## Formation energy, density and volume per atom of crystals of space group P-3m1

Calculations with PBEsol in VASP 6.6.1 were carried out for 10 crystals of space group P-3m1, and the resulting formation energy, density and volume per atom are collected in the table. The mean atomic mass in the table is not a result of the calculations but follows directly from the formula.

```
crystal     formation energy (eV/atom)  mean atomic mass (u)  density (g/cm³)  volume per atom (Å³)
In2AuSb3                         -0.04                 132.0              8.4                25.974
GaInBi2O6                        -1.13                  69.8              7.8                14.791
Zr4Nb2C3N3                       -1.32                  52.4              7.4                11.740
Ca3CdHg2                         -0.54                 105.6              6.7                26.087
ZnIn2SnO4                        -1.10                  59.7              6.2                15.912
ZrTi2O6                          -3.10                  31.4              5.4                 9.712
Ba3CaRu2S9                       -1.10                  62.8              4.6                22.490
CsKBr2                           -1.84                  83.0              3.4                40.590
Ca2AsF                           -1.82                  43.5              3.1                23.044
SiCO4                            -1.49                  17.3              2.1                13.758
```

Formation energy and mean atomic mass follow each other loosely: the crystals with a higher formation energy are mostly those with a higher mean atomic mass. Exceptions exist, such as Zr4Nb2C3N3 compared with CsKBr2. The formation energy of Zr4Nb2C3N3 (-1.32 eV/atom) is higher than that of CsKBr2 (-1.84 eV/atom), but its mean atomic mass (52.4 u) is lower than 83.0 u. Of all entries, In2AuSb3 has the highest formation energy, at -0.04 eV/atom, while ZrTi2O6 has the lowest formation energy, at -3.10 eV/atom.